The table covers 7 magnesium-doped crystals. Its columns give the substitution energy and density of states near the Fermi level, computed with r2SCAN+rVV10 in the unnamed code.

| crystal | crystal structure | defect | substitution energy (eV) | DOS within 0.4 eV of the Fermi level (states/eV per atom) |
|---|---|---|---|---|
| ZrAg5 | P4/mmm | Mg-doped, cell of 24 atoms | −0.1 | 0.5 |
| MnAl2FeRh4 | P4/mmm | Mg-doped, cell of 32 atoms | 0.0 | 0.2 |
| InAg6Sn | Pmm2 | Mg-doped, cell of 32 atoms | −0.7 | 0.3 |
| Fe | bcc | Mg-doped, cell of 32 atoms | 1.0 | 0.7 |
| LiNiCu2 | P4/mmm | Mg-doped, cell of 32 atoms | −0.3 | 0.4 |
| ScGeSbTe4 | R3m | Mg-doped, cell of 28 atoms | −2.1 | 0.1 |
| Ge2Sb2Te5 | P-3m1 | Mg-doped, cell of 36 atoms | −1.5 | 0.2 |

The substitution energy ranges from −2.1 eV for Mg-doped ScGeSbTe4 to 1.0 eV for Mg-doped Fe. Here density of states near the Fermi level and substitution energy mostly rise together. A higher density of states near the Fermi level usually comes with a higher substitution energy. Compare Mg-doped LiNiCu2 and Mg-doped MnAl2FeRh4. Mg-doped LiNiCu2 has the higher density of states near the Fermi level, 0.4 states/eV per atom against 0.2 states/eV per atom. But its substitution energy, −0.3 eV, is lower than the 0.0 eV of Mg-doped MnAl2FeRh4.